Calculations with PBEsol in SIESTA were carried out for 9 crystals that contain oxygen. The table gives the resulting minimum direct gap and effective hole mass. Prior to these calculations, all structures were relaxed with PBE.

\begin{tabular}{lrrr}
\hline
crystal & structure & minimum direct gap (eV) & hole mass (mₑ) \\
\hline
LaLuO3 & P3m1 & 4.3 & 1.082 \\
KLaZr2O6 & Amm2 & 3.5 & 1.422 \\
Zr3HfO8 & Immm & 3.5 & 1.918 \\
Li2TaNbO6 & R3 & 3.4 & 1.843 \\
Ga2SiO5 & Pnma & 3.0 & 3.073 \\
Ta2O5 & Cm & 3.0 & 2.165 \\
SrMgSO & R3m & 2.1 & 0.613 \\
KBiO2 & R-3m & 1.6 & 2.101 \\
TaAlSn2O6 & P4/mmm & 1.1 & 0.348 \\
\hline
\end{tabular}

In this table, the effective hole mass shows no clear dependence on the minimum direct gap. No crystal in the table exceeds the effective hole mass of Ga2SiO5, which is 3.073 mₑ, and none falls below that of TaAlSn2O6, which is 0.348 mₑ.